For 9 crystals of space group C222 that contain silicon, the table gives the lattice parameter b and volume per atom. The values come from calculations with PBEsol, carried out in the unnamed plane-wave code.

| crystal | b (Å) | volume per atom (Å³) |
|---|---|---|
| Ti2MoSi6 | 8.09 | 13.568 |
| HfTa2Si6 | 8.30 | 14.723 |
| Ti3TaSi8 | 8.53 | 13.904 |
| ZrTaMo2Si8 | 8.62 | 14.275 |
| TiNbSi3Ge | 8.65 | 14.481 |
| ZrTiSi3Ge | 8.80 | 15.454 |
| Zr3TiSi4Ge4 | 8.94 | 16.363 |
| ZrSi4GeO12 | 9.41 | 15.809 |
| ZrSi2O6 | 9.91 | 17.129 |

Of all crystals in the table, ZrSi2O6 has the largest volume per atom, at 17.129 Å³. The smallest volume per atom belongs to Ti2MoSi6, at 13.568 Å³. On the whole, the crystals with the larger volume per atom are also those with the larger lattice parameter b. The tendency does not hold for HfTa2Si6 and ZrTaMo2Si8. Although the volume per atom is larger for HfTa2Si6, at 14.723 Å³ compared with 14.275 Å³, its lattice parameter b of 8.30 Å is smaller than the 8.62 Å of ZrTaMo2Si8. Averaged over the 5 crystals that contain zirconium, the volume per atom is 15.806 Å³. For the remaining crystals the mean is 14.169 Å³.